A look at the refractive index at 589 nm and density of crystals that contain vanadium

The table below lists the refractive index at 589 nm and density of 18 crystals that contain vanadium. I calculated all values with r2SCAN in VASP 6.6.1.

<table>
<tr><th>crystal</th><th>structure</th><th>refractive index at 589 nm</th><th>density (g/cm³)</th></tr>
<tr><td>VPt8</td><td>I4/mmm</td><td>2.6</td><td>19.817</td></tr>
<tr><td>V2Ni5Pd5</td><td>Pmmm</td><td>3.1</td><td>10.079</td></tr>
<tr><td>VAg8</td><td>I4/mmm</td><td>1.5</td><td>9.755</td></tr>
<tr><td>VCu8</td><td>I4/mmm</td><td>2.4</td><td>8.626</td></tr>
<tr><td>V2MnGa2Ni3</td><td>Pn-3m</td><td>4.7</td><td>8.316</td></tr>
<tr><td>VAuO3</td><td>R-3</td><td>3.6</td><td>8.092</td></tr>
<tr><td>Zr3VN4</td><td>Pm-3m</td><td>1.0</td><td>6.816</td></tr>
<tr><td>ZrVN2</td><td>P4/mmm</td><td>2.0</td><td>6.459</td></tr>
<tr><td>ZrV3N4</td><td>Pm-3m</td><td>0.9</td><td>6.435</td></tr>
<tr><td>VInO3</td><td>R3c</td><td>2.3</td><td>6.261</td></tr>
<tr><td>VN</td><td>rock salt</td><td>0.8</td><td>6.232</td></tr>
<tr><td>V3B2</td><td>P4/mbm</td><td>3.6</td><td>5.911</td></tr>
<tr><td>VAgO3</td><td>R-3</td><td>3.9</td><td>5.787</td></tr>
<tr><td>VCuO3</td><td>R-3</td><td>2.4</td><td>5.457</td></tr>
<tr><td>SrVO3</td><td>cubic perovskite</td><td>2.1</td><td>5.443</td></tr>
<tr><td>VTlF8</td><td>Amm2</td><td>2.0</td><td>5.073</td></tr>
<tr><td>CaNbVO6</td><td>Cm</td><td>2.4</td><td>3.973</td></tr>
<tr><td>LiVO3</td><td>R-3</td><td>2.7</td><td>3.649</td></tr>
</table>

- There is no obvious pattern connecting the refractive index at 589 nm with the density in this set.
- V2MnGa2Ni3 has the highest refractive index at 589 nm here (4.7), while VN sits at the other end with 0.8.
- Splitting the table in two, I get a mean refractive index at 589 nm of 1.2 for the 4 crystals that contain nitrogen and of 2.8 for the rest.
- Consider VCuO3 2.4, VAgO3 3.9, VAuO3 3.6. Each step swaps one element for the next one down its group, yet the refractive index at 589 nm does not move the same way at every step.